### Band gap, ionisation energy and electron affinity of films that contain oxygen

For 18 films that contain oxygen, the table gives the band gap, ionisation energy and electron affinity as calculated with LDA in SIESTA. The structures come from a prior relaxation with PBE.

\begin{tabular}{lrrrrr}
\hline
crystal & crystal structure & film & band gap (eV) & ionisation energy (eV) & electron affinity (eV) \\
\hline
ZnSnO3(11-20) & R3c & 10.7 Å & 0.7 & 7.1 & 6.3 \\
In2O3(100) & C2/m & 6.4 Å & 0.9 & 6.7 & 5.9 \\
Ta2O5(010) & Pmmn & 13.1 Å & 0.9 & 5.8 & 4.9 \\
MgZnO2(11-20) & R-3m & 6.1 Å & 1.1 & 5.1 & 4.0 \\
ZnGeO3(11-20) & R-3 & 10.1 Å & 1.6 & 7.5 & 5.9 \\
HfAl2PbO6(11-20) & P-3m1 & 7.0 Å & 1.8 & 5.0 & 3.2 \\
ZrTiPb2O6(010) & Amm2 & 8.0 Å & 2.5 & 5.3 & 2.8 \\
Mg3ZnO4(100) & I4/mmm & 8.5 Å & 2.5 & 5.1 & 2.6 \\
Li2AlGaO4(010) & C2/m & 7.2 Å & 2.5 & 6.1 & 3.6 \\
ScAsO4(110) & I4\_1/amd & 4.8 Å & 3.0 & 8.0 & 5.0 \\
LiNbO3(11-20) & R3c & 5.2 Å & 3.4 & 6.5 & 3.1 \\
ScAlO3(001) & Pnma & 9.9 Å & 3.5 & 6.6 & 3.2 \\
ZrHfO4(110) & I4\_1/a & 7.2 Å & 3.5 & 6.2 & 2.8 \\
MgCO3(110) & Pnma & 7.0 Å & 3.5 & 6.5 & 3.0 \\
CaZrO3(100) & Pnma & 5.8 Å & 3.7 & 5.6 & 1.9 \\
TaAlO4(110) & C2/m & 3.6 Å & 4.0 & 7.6 & 3.6 \\
HfO2(001) & P2\_1/c & 5.2 Å & 4.1 & 7.3 & 3.2 \\
Al2O3(0001) & R-3c & 6.6 Å & 5.0 & 7.3 & 2.3 \\
\hline
\end{tabular}

ZnSnO3(11-20) has the largest electron affinity in the table (6.3 eV), and CaZrO3(100) has the smallest electron affinity (1.9 eV). The band gap mostly decreases as the electron affinity increases: a larger electron affinity usually comes with a smaller band gap. The tendency does not hold for TaAlO4(110) and Mg3ZnO4(100). With an electron affinity of 3.6 eV, TaAlO4(110) exceeds Mg3ZnO4(100) (2.6 eV) in this respect, but its band gap of 4.0 eV is larger than that of Mg3ZnO4(100), which is 2.5 eV. Crystals that contain zirconium, 3 in number, reach a mean electron affinity of 2.5 eV, while the others reach 4.0 eV.